Summary of mean nearest-neighbour distance and formation energy across crystals of four elements

The table lists mean nearest-neighbour distance and formation energy for 16 crystals of four elements, calculated with PBEsol in VASP. The mean atomic mass is not a calculated result. It follows from the formula.

| crystal | structure | mean nearest-neighbour distance (Å) | mean atomic mass (u) | formation energy (eV/atom) |
|---|---|---|---|---|
| LuY3Al2O9 | P31m | 2.01 | 42.6 | −3.3446 |
| LaLu2AlO6 | R3 | 2.05 | 61.2 | −3.3340 |
| Sr2TiPbO6 | I4/m | 2.10 | 52.6 | −2.5183 |
| ZrV2PbO6 | Fm-3m | 2.05 | 49.6 | −2.0853 |
| SiGe2SnO8 | P2/m | 1.87 | 35.0 | −1.9710 |
| Y4ZnAs4O | P-43m | 2.32 | 73.7 | −1.5025 |
| Ta4Nb2CN2 | P1 | 2.15 | 105.5 | −0.9494 |
| HfNb2Mo3N6 | P-6m2 | 2.16 | 61.3 | −0.9248 |
| ZrTiCo2As2 | P-4m2 | 2.44 | 67.8 | −0.9065 |
| Mg2Cd4SeS5 | P3m1 | 2.50 | 61.5 | −0.8644 |
| ZrHf2Sn3N8 | C2/m | 2.12 | 65.5 | −0.8227 |
| VCo2PdSi2 | P2_1/m | 2.32 | 55.2 | −0.6054 |
| AlGa2AsP2 | Cm | 2.37 | 50.5 | −0.4205 |
| CdSn4Te3S2 | I4mm | 2.87 | 103.4 | −0.3083 |
| In2Cu2Te3S | C2 | 2.44 | 96.4 | −0.2787 |
| GaSb2AsP2 | I-4m2 | 2.52 | 75.0 | 0.1498 |

The mean nearest-neighbour distance spans 1.87 Å (SiGe2SnO8) to 2.87 Å (CdSn4Te3S2). The formation energy and the mean nearest-neighbour distance tend to rise together, with some exceptions. Not every pair follows this. For ZrHf2Sn3N8 the formation energy is −0.8227 eV/atom, for Y4ZnAs4O it is −1.5025 eV/atom, yet the mean nearest-neighbour distance of ZrHf2Sn3N8, at 2.12 Å, is smaller than the 2.32 Å of Y4ZnAs4O.